## Calculated electronic permittivity, elastic constant C11 and Debye temperature for crystals of two elements

We look at 15 crystals of two elements. Their electronic permittivity, elastic constant C11 and Debye temperature were calculated with PBE. The code was Quantum ESPRESSO.

| crystal | electronic relative permittivity | C11 (GPa) | elastic Debye temperature (K) |
|---|---|---|---|
| SnO2 (P3_121) | 3.6 | 19.9 | 152 |
| Rb2S (antifluorite) | 3.2 | 29.2 | 159 |
| LiI (rock salt) | 4.1 | 33.1 | 191 |
| RbF (rock salt) | 2.1 | 49.4 | 219 |
| SrBr2 (fluorite) | 3.3 | 57.2 | 162 |
| CaTe (rock salt) | 6.7 | 83.3 | 244 |
| PbF2 (fluorite) | 3.3 | 103.8 | 222 |
| MgSe (rock salt) | 6.6 | 115.0 | 381 |
| CaF2 (fluorite) | 2.3 | 154.4 | 484 |
| GaN (zinc blende) | 6.1 | 253.4 | 606 |
| HfO2 (rutile) | 4.5 | 262.3 | 476 |
| HfO2 (P4_2/mnm) | 4.6 | 264.1 | 475 |
| HfO2 (I4_1/amd) | 4.0 | 347.7 | 335 |
| Si3N4 (P6_3/m) | 4.3 | 401.6 | 933 |
| SiC (P6_3mc) | 7.1 | 487.1 | 1144 |

Elastic constant C11 and Debye temperature tend to go together. Where the elastic constant C11 is higher, the Debye temperature is usually higher too. The tendency does not hold for HfO2 (I4_1/amd) and CaF2. The elastic constant C11 is 347.7 GPa for HfO2 (I4_1/amd) and 154.4 GPa for CaF2. The Debye temperature is 335 K for HfO2 (I4_1/amd) and 484 K for CaF2, so lower for HfO2 (I4_1/amd). The elastic constant C11 ranges from 19.9 GPa for SnO2 to 487.1 GPa for SiC. Split the table in two. The 3 crystals that contain hafnium have a mean elastic constant C11 of 291.4 GPa. The rest have a mean of 149.0 GPa.